**Table: band gap and mean nearest-neighbour distance of crystals of space group Pm that contain gold**

The table lists band gap and mean nearest-neighbour distance for 7 crystals of space group Pm that contain gold, calculated with r2SCAN in VASP.

```
crystal      band gap (eV)  mean nearest-neighbour distance (Å)
KAuH2S2                1.5                                 1.78
RbAuH2S2               1.5                                 1.81
NaAuH2S2               1.4                                 1.75
LiAuH2S2               1.1                                 1.70
K6Au2Si5Ge3            1.0                                 2.78
In2Ag3Au               0.0                                 2.92
In5AgAu4               0.0                                 2.79
```

Where the band gap is larger, the mean nearest-neighbour distance is smaller in most cases. RbAuH2S2 and LiAuH2S2 run against this: RbAuH2S2 has the larger band gap (1.5 eV against 1.1 eV), yet its mean nearest-neighbour distance is larger, 1.81 Å against 1.70 Å. Mean band gap: 1.4 eV for the 4 crystals that contain sulfur, 0.3 eV for the rest.